Crystals of three elements: Poisson's ratio, maximum zone-centre phonon frequency without LO shift and transverse speed of sound

Listed below are Poisson's ratio, maximum zone-centre phonon frequency without LO shift and transverse speed of sound of 8 crystals of three elements. All values were calculated with SevenNet-0 using SevenNet.

| crystal | structure | Poisson's ratio | max. phonon at Γ, no LO shift (cm⁻¹) | transverse speed of sound (km/s) |
|---|---|---|---|---|
| Al5B3N8 | Pm | 0.31 | 938.0 | 5.67 |
| HfGeO4 | P4/nbm | 0.37 | 768.1 | 2.89 |
| LiTaO2 | P6_3/mmc | 0.34 | 713.0 | 2.45 |
| Ti5CN4 | Immm | 0.27 | 594.1 | 5.40 |
| Nb4CN3 | Cmmm | 0.38 | 570.5 | 3.08 |
| ZnPdO2 | Pmna | 0.40 | 546.6 | 2.05 |
| MgCo2O3 | Imm2 | 0.38 | 483.6 | 2.56 |
| NbWSi2 | Pmc2_1 | 0.38 | 372.9 | 2.34 |

ZnPdO2 has the highest Poisson's ratio in the table, 0.40. The lowest belongs to Ti5CN4, with 0.27. Broadly, Poisson's ratio falls as transverse speed of sound rises.

The tendency fails for Nb4CN3 and LiTaO2: transverse speed of sound 3.08 km/s against 2.45 km/s, Poisson's ratio 0.38 against 0.34. The crystal with the higher transverse speed of sound, Nb4CN3, has the higher Poisson's ratio. The 3 crystals that contain nitrogen have a mean Poisson's ratio of 0.32, the others one of 0.37.